## Outward shift of the neighbours and defect formation energy across point defects in crystals that contain aluminium

The table lists 6 point defects in crystals that contain aluminium with their outward shift of the neighbours and defect formation energy. I calculated all values with PET-OMat-S in UPET.

```
crystal     crystal structure                                      defect  mean outward shift of neighbours (Å)  defect formation energy (eV)
Al2Ga2GeO8                 Cm  Al vacancy (4-fold site), cell of 25 atoms                                   0.2                        11.886
AlInP2                   P3m1  Al vacancy (site 1 of 2), cell of 31 atoms                                   0.1                         4.593
Al4Ga2P3N3               P3m1   N vacancy (site 1 of 3), cell of 47 atoms                                   0.0                         3.615
Al2Ru                    Fddd                Al vacancy, cell of 23 atoms                                  -0.1                         2.186
Cr2AlC               P6_3/mmc         Cr-on-Al antisite, cell of 32 atoms                                   0.0                         1.077
Zr4AlGaC2               P-6m2         Al-on-Ga antisite, cell of 32 atoms                                   0.0                         0.288
```

I find the highest defect formation energy for the Al vacancy in Al2Ga2GeO8 (11.886 eV) and the lowest for the Al-on-Ga antisite in Zr4AlGaC2 (0.288 eV). As a rule, the outward shift of the neighbours is larger where the defect formation energy is higher, with some exceptions. I note an exception in the Al vacancy in Al2Ru and the Al-on-Ga antisite in Zr4AlGaC2. The defect formation energy is 2.186 eV for the Al vacancy in Al2Ru and 0.288 eV for the Al-on-Ga antisite in Zr4AlGaC2, and the outward shift of the neighbours is -0.1 Å and 0.0 Å, so the outward shift of the neighbours of the Al vacancy in Al2Ru is smaller. The defects carry no charge, and atoms are exchanged with the pure elements in the energies given.